Here we look at 13 point defects in crystals that contain copper. For each one, the defect formation energy, maximum shift of a host atom and outward shift of the neighbours were calculated with PBE, using Quantum ESPRESSO 7.5.

```
crystal,crystal structure,defect,defect formation energy (eV),max. shift of a host atom (Å),mean outward shift of neighbours (Å)
Al2CuIr,Pmmm,"Ir vacancy, −3% biaxial strain in the (100) plane, cell of 31 atoms",1.3,0.11,-0.05
CuIrMo6,P4/mmm,"Mo vacancy (next to 4 Ir and 8 Mo), cell of 31 atoms",2.4,0.06,-0.03
Cr2CuS4,spinel,"Cr vacancy, cell of 27 atoms",3.7,0.17,0.11
KNb2CuO6,R32,"O vacancy (3-fold site), cell of 39 atoms",4.4,0.83,-0.23
TaCu,R-3m,"Cu-on-Ta antisite, cell of 32 atoms",0.4,0.06,-0.03
Al4CuRh,I422,"Cu vacancy, cell of 23 atoms",1.1,0.05,-0.04
AlGaCu2S4,I-4,"Cu-on-Ga antisite, cell of 32 atoms",1.5,0.09,-0.02
SrCu5,P6/mmm,"Cu vacancy (6-fold site), +3% biaxial strain in the (0001) plane, cell of 35 atoms",0.7,0.13,0.01
AlInCu2O4,P-3m1,"Cu-on-In antisite, cell of 32 atoms",2.1,0.07,-0.07
AlGaCu2O4,P2/m,"Ga vacancy, cell of 31 atoms",5.5,0.21,0.17
Ni2Cu,CdI2 type,"Ni-on-Cu antisite, cell of 27 atoms",0.1,0.02,-0.01
CaCuO2,P4/mmm,"O vacancy, cell of 31 atoms",2.2,0.15,-0.06
Ti2AlCu,Pmmm,"Cu vacancy, cell of 31 atoms",2.0,0.12,0.03
```

Sorting the table by outward shift of the neighbours does not put the maximum shift of a host atom into any recognisable order. Of the crystals in the table, the Ga vacancy in AlGaCu2O4 has the largest outward shift of the neighbours, at 0.17 Å, and the O vacancy in KNb2CuO6 has the smallest, at −0.23 Å. The defect energies are for neutral defects, with atoms exchanged with the pure elements.